Below are calculated values of the band gap and effective hole mass for 6 crystals that contain selenium. The method is PBEsol, and the program is SIESTA. These calculations start from structures relaxed with r2SCAN.

```
crystal     structure  band gap (eV)  hole mass (mₑ)
HgPb3Se4         R-3m           0.48            0.38
Ga2Se3             Cc           1.14            0.33
Hg2Pb4SeS5       P3m1           0.51            0.87
Zn8Te7Se         Pmm2           1.13            0.22
Cs4Te5Se           Cm           0.45            2.00
Cd8Te7Se         Pmm2           0.55            0.13
```

The band gap is largest for Ga2Se3, with 1.14 eV. It is smallest for Cs4Te5Se, with 0.45 eV. The table shows an inverse link. A larger effective hole mass mostly comes with a smaller band gap. Ga2Se3 and Cd8Te7Se go against this tendency. The effective hole mass of Ga2Se3 is larger, 0.33 mₑ against 0.13 mₑ. Yet its band gap is larger, 1.14 eV against 0.55 eV.

As is usual for PBEsol, the calculated band gaps are likely smaller than measured ones.